The following table contains calculated maximum atomic spin moment, mean nearest-neighbour distance and maximum zone-centre phonon frequency without LO shift for 8 crystals of three elements. All calculations used LDA and were run in the unnamed plane-wave code.

| crystal | max. spin moment of an atom (μB) | mean nearest-neighbour distance (Å) | max. phonon at Γ, no LO shift (cm⁻¹) |
|---|---|---|---|
| MnPtGe (P6_3/mmc) | 3.1 | 2.524 | 244.18 |
| Mn4Co3Pt (P4/mmm) | 3.1 | 2.440 | 317.73 |
| FeCo2Ni (P4/mmm) | 2.4 | 2.430 | 295.72 |
| Mn4Co3Ni (P4/mmm) | 2.9 | 2.413 | 319.56 |
| Mn4FeCo3 (P4/mmm) | 2.5 | 2.391 | 314.92 |
| V4Co7Ge6 (Im-3m) | 0.7 | 2.380 | 352.08 |
| EuRu4P12 (Im-3) | 6.6 | 2.330 | 436.67 |
| YTiO3 (R3c) | 0.5 | 2.020 | 582.20 |

As a rule, though not in every case, the mean nearest-neighbour distance is smaller for crystals whose maximum zone-centre phonon frequency without LO shift is higher. Mn4Co3Pt and FeCo2Ni provide a counterexample. The maximum zone-centre phonon frequency without LO shift of Mn4Co3Pt is higher (317.73 cm⁻¹ against 295.72 cm⁻¹), but the mean nearest-neighbour distance of Mn4Co3Pt is larger (2.440 Å against 2.430 Å).